This table gives net spin moments per atom for 10 crystals that contain chromium. None of these values are measured. They come from PBE+U calculations carried out in VASP. Unlike the other columns, the mean atomic mass follows from the chemical formula and needs no calculation.

| crystal | mean atomic mass (u) | net moment per atom (μB) |
|---|---|---|
| YCrSi2O7 (Cmme) | 28.1 | 0.273 |
| Li3Cr2TlF12 (P-3) | 31.0 | 0.333 |
| Cr2SeO4F2 (C2/c) | 31.7 | 0.000 |
| BaCr2Ni2O8 (P1) | 37.4 | 0.462 |
| CsKCrF6 (P6_3mc) | 37.6 | 0.222 |
| Ba2CrFeF9 (P2_1) | 42.6 | 0.538 |
| RbCrSn3O8 (Cm) | 47.8 | 0.231 |
| Ba5Cr5O14 (C2/m) | 48.8 | 0.000 |
| VCrPbO4 (Pnma) | 53.4 | 0.714 |
| TaCrPb2O6 (Fm-3m) | 74.3 | 0.000 |

We see no clear trend connecting the net spin moment per atom to the mean atomic mass here.